Maximum gap near the Fermi level and distance to the site's neighbours across point defects in crystals that contain oxygen

Table entries give the maximum gap near the Fermi level and distance to the site's neighbours for 8 point defects in crystals that contain oxygen. These values come from PBE calculations carried out in the unnamed code.

| crystal | crystal structure | defect | max. gap near the Fermi level (eV) | mean distance to neighbours (Å) |
|---|---|---|---|---|
| Si2GeO6 | C2 | 12.5% Ga | 4.2 | 1.836 |
| HfO2 | Pbca | 12.5% Zr | 3.9 | 2.170 |
| V2MoO8 | – | Ti-doped, sheet, cell of 33 atoms | 1.5 | 1.927 |
| Si3GeO8 | C2/m | 4.17% F | 2.6 | 1.979 |
| Na2O | antifluorite | Li-doped, cell of 48 atoms | 1.9 | 2.294 |
| MgZnO2 | P3m1 | Ga-doped, cell of 36 atoms | 1.7 | 1.910 |
| TaNbO5 | Immm | Ti-doped, cell of 28 atoms | 1.9 | 1.948 |
| Ba2TiSnO6 | Fm-3m | Nb-doped, cell of 40 atoms | 2.6 | 1.996 |

There is no discernible relation between the maximum gap near the Fermi level and the distance to the site's neighbours in these data. The maximum gap near the Fermi level ranges from 1.5 eV for Ti-doped V2MoO8 to 4.2 eV for Si2GeO6 with 12.5% Ga.